**Films that contain cadmium, computed band gap, electron affinity and ionisation energy**

Below are band gap, electron affinity and ionisation energy of 6 films that contain cadmium. The values come from PBEsol calculations run in GPAW 26.7.0. These calculations start from structures relaxed with PBE.

\begin{tabular}{lrrrrr}
\hline
crystal & crystal structure & film & band gap (eV) & electron affinity (eV) & ionisation energy (eV) \\
\hline
CdF2(111) & fluorite & 9.5 Å & 2.98 & 5.332 & 8.31 \\
CdSnSb2(11-20) & R3m & 4.7 Å & 0.74 & 4.120 & 4.86 \\
Cd4Te3Se(010) & Cm & 6.9 Å & 1.70 & 3.869 & 5.57 \\
ZnCdTe2(11-20) & R3m & 6.8 Å & 1.60 & 3.720 & 5.32 \\
Zn2CdTe3(11-20) & P3m1 & 8.9 Å & 1.59 & 3.713 & 5.31 \\
LiCdAs(110) & half-Heusler & 4.5 Å & 1.04 & 3.308 & 4.35 \\
\hline
\end{tabular}

A higher ionisation energy generally goes with a larger band gap, though not in every case. CdSnSb2(11-20) and LiCdAs(110) break the pattern. Ionisation energy: 4.86 eV for CdSnSb2(11-20), 4.35 eV for LiCdAs(110). Band gap: 0.74 eV for CdSnSb2(11-20), 1.04 eV for LiCdAs(110), so the band gap of CdSnSb2(11-20) is smaller. Of all entries, CdF2(111) shows the largest band gap (2.98 eV) and CdSnSb2(11-20) the smallest (0.74 eV).